Below are mean nearest-neighbour distance, density and bulk modulus for 17 crystals of space group Pm. Every value comes from SevenNet-l3i5+D3(BJ) calculations done in SevenNet 0.13.0.

```
crystal         mean nearest-neighbour distance (Å)  density (g/cm³)  bulk modulus (GPa)
LuNbS6                                         2.32              4.9               38.98
Mg4ZnCdO6                                      2.12              5.1              157.77
Hf2PS2Cl                                       2.52              6.1               37.27
Ge3Sn3N8                                       1.90              5.6               98.92
Sn4SeS7                                        2.59              4.6               33.35
Bi4SeS5                                        2.78              7.0               37.18
Ba2SrPbI2Cl2F4                                 2.80              5.3               33.67
WMo3Te2Se4S2                                   2.51              7.5               50.15
WMo3Te2Se6                                     2.56              7.9               48.49
ScTaS6                                         2.29              4.6               45.50
Si2GeSnO8                                      1.84              5.6              244.17
Bi4Se5S                                        2.86              7.5               31.26
AlGaIn6N8                                      2.06              6.4              140.54
W3MoTe2Se6                                     2.57              9.0               51.12
SiGePb2O8                                      1.93              7.9              139.27
HfSi4GeN8                                      1.76              4.8              183.61
LaLu2YO6                                       2.23              8.1              137.73
```

Of all entries, Si2GeSnO8 comes out with the highest bulk modulus (244.17 GPa) and Bi4Se5S with the lowest bulk modulus (31.26 GPa). Crystals with a larger mean nearest-neighbour distance tend to have a lower bulk modulus, though not in every case.

Not every pair follows the tendency. The mean nearest-neighbour distance of W3MoTe2Se6 is larger than that of LuNbS6 (2.57 Å versus 2.32 Å), while its bulk modulus of 51.12 GPa is higher than the 38.98 GPa of LuNbS6. Mean bulk modulus: 189.02 GPa for the 3 crystals that contain silicon, 67.28 GPa for all others.

These calculations do not show whether all of these crystals can be made. Some exist only on paper.